For each of 11 crystals of space group I-4, the following table gives the lattice parameter a and minimum direct gap as calculated with r2SCAN+rVV10 in VASP 6.6.1.

```
crystal      a (Å)  minimum direct gap (eV)
CuAgHgSiSe4   5.85                    0.168
ZnCuAgSiSe4   5.57                    0.723
Ga2HgTe4      6.15                    1.115
Ga2HgSe4      5.76                    1.385
AlPSe4        5.80                    1.954
Ga2HgS4       5.54                    2.066
AlPS4         5.50                    2.991
Na2AlGaS4     6.31                    3.776
BAsO4         4.45                    5.774
AlPO4         4.91                    6.517
BPO4          4.31                    8.522
```

The smallest lattice parameter a is found for BPO4 (4.31 Å), the largest lattice parameter a for Na2AlGaS4 (6.31 Å). In most cases, a larger minimum direct gap goes together with a smaller lattice parameter a.

One deviation concerns Na2AlGaS4 and ZnCuAgSiSe4, where the minimum direct gap is larger for Na2AlGaS4 (3.776 eV, compared with 0.723 eV for ZnCuAgSiSe4) but the lattice parameter a of Na2AlGaS4 (6.31 Å) is larger than that of ZnCuAgSiSe4 (5.57 Å). On average, crystals that contain oxygen (3 of them) show a lattice parameter a of 4.56 Å, and the others one of 5.81 Å. Each step down the group in Ga2HgS4 5.54 Å, Ga2HgSe4 5.76 Å, Ga2HgTe4 6.15 Å is accompanied by an increase in the lattice parameter a.